Calculated minimum direct gaps of crystals of space group R-3m

The table lists the minimum direct gaps of 10 crystals of space group R-3m, calculated with HSE06@PBE in GPAW. The structures had been relaxed beforehand with r2SCAN+D3(BJ). Unlike the other columns, the mean atomic mass was fixed by the formula alone.

```
crystal   minimum direct gap (eV)  mean atomic mass (u)
CdCl2                       5.012                  61.1
Bi2S3                       1.270                 102.8
Bi2Te3                      0.759                 160.2
CdBr2                       4.053                  90.7
Zn3CdCl8                    5.354                  49.3
Bi2Se3                      0.753                 131.0
Cd2I3Cl                     2.788                 106.8
GaS                         2.484                  50.9
B4PN3                       3.946                  14.5
Bi2TeSe2                    1.181                 140.7
```

On the whole, the mean atomic mass fell as the minimum direct gap rose, though not in every case. One exception was CdCl2: its minimum direct gap was larger than that of B4PN3 (5.012 eV against 3.946 eV), yet its mean atomic mass was higher (61.1 u against 14.5 u). Across the table, the 4 crystals that contain bismuth had a mean minimum direct gap of 0.991 eV, and the others one of 3.939 eV. For Bi2S3 1.270 eV, Bi2Se3 0.753 eV, Bi2Te3 0.759 eV, the minimum direct gap did not follow the step down the group in a consistent way. For minimum direct gap, the extremes were Zn3CdCl8 at 5.354 eV and Bi2Se3 at 0.753 eV.